Calculated substitution energy, distance to the site's neighbours and maximum gap near the Fermi level of aluminium-doped crystals

Using VASP at the PBEsol level, we obtained the substitution energy, distance to the site's neighbours and maximum gap near the Fermi level of 13 aluminium-doped crystals, as listed below.

```
crystal      crystal structure                             defect  substitution energy (eV)  mean distance to neighbours (Å)  max. gap near the Fermi level (eV)
MgZnSiO4            I2_12_12_1         Al-doped, cell of 28 atoms                      -1.1                             1.79                                3.12
ZnSiN2                     R3m         Al-doped, cell of 28 atoms                      -0.7                             1.80                                1.01
Zr2HfSiO8                  I-4         Al-doped, cell of 48 atoms                       2.1                             1.80                                4.14
MgZn2O3                     Cm         Al-doped, cell of 36 atoms                      -2.7                             1.80                                1.51
MgZnO2                      Cm         Al-doped, cell of 36 atoms                      -0.1                             1.81                                1.91
SiGe5N8                     Pm         Al-doped, cell of 28 atoms                      -1.0                             1.84                                2.60
Si3GeO8                   Cmmm         Al-doped, cell of 24 atoms                       1.0                             1.87                                3.85
Si2CO2                       –  Al-doped, sheet, cell of 20 atoms                       1.2                             1.88                                1.68
ScGaIn2O6                   R3         Al-doped, cell of 40 atoms                      -2.8                             1.96                                2.47
LiTi2InO6                   R3         Al-doped, cell of 40 atoms                      -3.2                             1.97                                3.31
SiC                zinc blende         Al-doped, cell of 32 atoms                       1.8                             1.98                                1.23
In2S3                     P6_1         Al-doped, cell of 30 atoms                      -1.1                             2.40                                1.72
Mg2Cd4TeSe5               P3m1         Al-doped, cell of 48 atoms                       1.8                             2.53                                0.35
```

The substitution energy and the maximum gap near the Fermi level do not appear to be related in any systematic way here.

All defects considered are neutral. Their energies are given for atoms exchanged with the pure elements.